**Computed effective electron mass and minimum direct gap across crystals that contain copper**

For 6 crystals that contain copper, the effective electron mass and minimum direct gap were calculated with PBEsol using Quantum ESPRESSO, and the results are given below. These calculations start from structures relaxed with another method, PBE. The mean atomic mass is not a calculated result but follows from the formula.

| crystal | structure | mean atomic mass (u) | electron mass (mₑ) | minimum direct gap (eV) |
|---|---|---|---|---|
| YCuO2 | P6_3/mmc | 46.1 | 0.72 | 2.61 |
| ScInCu2O4 | P-31m | 43.9 | 0.63 | 1.16 |
| AlInCu2O4 | P2/m | 41.6 | 0.55 | 0.98 |
| AlGaCu2O4 | P2/m | 36.0 | 0.54 | 1.26 |
| K2CuAs | Cmcm | 54.2 | 0.27 | 1.07 |
| LiCuS | P6_3/mmc | 34.2 | 0.15 | 0.71 |

The effective electron mass ranges from 0.15 mₑ for LiCuS to 0.72 mₑ for YCuO2. In this table, effective electron mass and minimum direct gap tend to rise together. ScInCu2O4 has a larger effective electron mass than AlGaCu2O4 (0.63 mₑ against 0.54 mₑ), yet its minimum direct gap is smaller: 1.16 eV against 1.26 eV.